The table below lists the maximum gap near the Fermi level and distance to the site's neighbours of 9 point defects in crystals that contain indium, calculated with r2SCAN in the unnamed code.

```
crystal    crystal structure                      defect  max. gap near the Fermi level (eV)  mean distance to neighbours (Å)
In2S3                   R-3c   Y-doped, cell of 30 atoms                               1.188                           2.7206
In2AsP                   R3m   S-doped, cell of 28 atoms                               0.485                           2.6492
InAgSe2                I-42d  Ga-doped, cell of 40 atoms                               0.435                           2.4320
InCuSiSe4                I-4  Al-doped, cell of 35 atoms                               1.477                           2.3922
YSc4InN6                  Cm  Sn-doped, cell of 24 atoms                               1.274                           2.2698
YScInN3                 P3m1  Ti-doped, cell of 24 atoms                               1.321                           2.2375
MgInAg2F7               Imma  Cd-doped, cell of 44 atoms                               1.984                           2.2365
InAlN2                 I-42d  Zr-doped, cell of 32 atoms                               1.972                           2.0944
ScInN2                  P3m1                      25% Ti                               1.400                           2.0290
```

As a rule, the distance to the site's neighbours goes down as the maximum gap near the Fermi level goes up, though not in every case. It does not hold for Y-doped In2S3 and Ga-doped InAgSe2. Here the crystal with the larger maximum gap near the Fermi level, Y-doped In2S3 (1.188 eV against 0.435 eV), is also the one whose distance to the site's neighbours is larger (2.7206 Å against 2.4320 Å). Of all the crystals listed, Y-doped In2S3 comes out with the largest distance to the site's neighbours (2.7206 Å), while ScInN2 with 25% Ti has the smallest (2.0290 Å). Splitting the table helps here: 4 crystals contain nitrogen, with a mean distance to the site's neighbours of 2.1577 Å, against 2.4861 Å for the others.